**Calculated maximum shift of a host atom and defect formation energy of hydrogen interstitials**

For 13 hydrogen interstitials, we calculated the maximum shift of a host atom and defect formation energy with SevenNet-l3i5, using SevenNet. The results are collected in the table below.

| crystal | crystal structure | defect | max. shift of a host atom (Å) | defect formation energy (eV) |
|---|---|---|---|---|
| SiO2 | P4_12_12 | H interstitial, cell of 25 atoms | 0.047 | 2.524 |
| Ge | diamond | H interstitial, cell of 33 atoms | 0.393 | 0.819 |
| Zr | fcc | H interstitial, cell of 28 atoms | 0.001 | −0.346 |
| ZnPt3O6 | Cmmm | H interstitial, cell of 31 atoms | 0.097 | 0.829 |
| Si3N4 | I-43d | H interstitial, cell of 29 atoms | 0.103 | 1.284 |
| Hf3GeO8 | P-43m | H interstitial, cell of 25 atoms | 0.153 | 1.783 |
| Ti2AlN | P6_3/mmc | H interstitial, cell of 33 atoms | 0.083 | 0.121 |
| MoB2 | R-3m | H interstitial, cell of 25 atoms | 0.115 | 1.387 |
| Al2Cu | I4/mcm | H interstitial, cell of 25 atoms | 0.279 | 0.732 |
| ZrTa2C3 | P-3m1 | H interstitial, cell of 25 atoms | 0.083 | 1.695 |
| Al2Ru | I4/mmm | H interstitial, cell of 28 atoms | 0.271 | 0.510 |
| Si5Ge | C2/m | H interstitial, cell of 25 atoms | 0.397 | 0.969 |
| Ta2O5 | Pbam | H interstitial, cell of 29 atoms | 0.365 | 0.499 |

The values of the defect formation energy span a range between the H interstitial in Zr, at −0.346 eV, and the H interstitial in SiO2, at 2.524 eV. For these crystals, knowing the defect formation energy says little about the maximum shift of a host atom. The 3 crystals that contain silicon have a mean defect formation energy of 1.592 eV, the others one of 0.803 eV. The defect formation energy hardly distinguishes the H interstitial in Ge from the H interstitial in ZnPt3O6, with 0.819 eV and 0.829 eV. Their maximum shifts of a host atom, however, are 0.393 Å and 0.097 Å.

Defect energies are for neutral defects, with atoms exchanged with the pure elements.